The unnamed code was used with PBE+D3(BJ) to calculate elastic constant C33, effective hole mass and effective electron mass. The calculations cover 19 crystals that contain selenium. The table below gives the results. Unlike the other values, the mean atomic mass requires no calculation. The formula determines it.

| crystal | structure | mean atomic mass (u) | C33 (GPa) | hole mass (mₑ) | electron mass (mₑ) |
|---|---|---|---|---|---|
| GaInSe2 | P6_3mc | 85.62 | 37.5 | 0.141 | 0.08 |
| In4SeS3 | R3m | 79.30 | 35.0 | 0.193 | 0.11 |
| ZrSeS | P3m1 | 67.42 | 46.9 | 0.356 | 0.52 |
| WMoSeS3 | P3m1 | 75.82 | 65.7 | 0.734 | 0.53 |
| ScBiTe2Se | R3m | 117.62 | 64.7 | 0.151 | 0.63 |
| MoSeS | P-6m2 | 68.99 | 64.5 | 0.789 | 0.64 |
| HfSnSe2S2 | P3m1 | 86.54 | 36.5 | 0.326 | 0.41 |
| SnSeS | P3m1 | 76.58 | 30.4 | 0.697 | 0.31 |
| In8TeSe6S | R3m | 97.00 | 31.9 | 0.127 | 0.08 |
| W2TeSe3 | P-3m1 | 122.03 | 69.0 | 1.352 | 0.49 |
| BiSbSeS2 | R3m | 94.77 | 43.0 | 0.348 | 0.24 |
| Sn3Se2S4 | P-3m1 | 71.37 | 29.9 | 0.584 | 0.35 |
| WSeS | P-3m1 | 98.29 | 66.8 | 0.750 | 0.50 |
| Al2TeSe | P-6m2 | 65.13 | 35.3 | 0.330 | 0.45 |
| ScInSe3 | P3m1 | 79.34 | 42.9 | 0.872 | 0.66 |
| Mo2TeSeS2 | R3m | 77.10 | 64.2 | 0.877 | 0.54 |
| Hf4SeS7 | P3m1 | 84.78 | 42.3 | 0.635 | 0.51 |
| Hf3SeS5 | P3m1 | 86.08 | 43.4 | 0.301 | 0.55 |
| WMoTe2Se2 | P-6m2 | 115.49 | 69.5 | 0.595 | 0.69 |

Of all crystals in the table, WMoTe2Se2 has the highest elastic constant C33, with 69.5 GPa. Sn3Se2S4 has the lowest, with 29.9 GPa. Sorting by effective electron mass gives a rough picture of the elastic constant C33. Crystals with a larger effective electron mass mostly also have a higher elastic constant C33. The tendency does not hold for every pair. For ScInSe3, the effective electron mass is larger than for W2TeSe3 (0.66 mₑ and 0.49 mₑ), but the elastic constant C33 is lower (42.9 GPa and 69.0 GPa). The mean elastic constant C33 is 67.8 GPa for the 4 crystals that contain tungsten and 43.2 GPa for all others.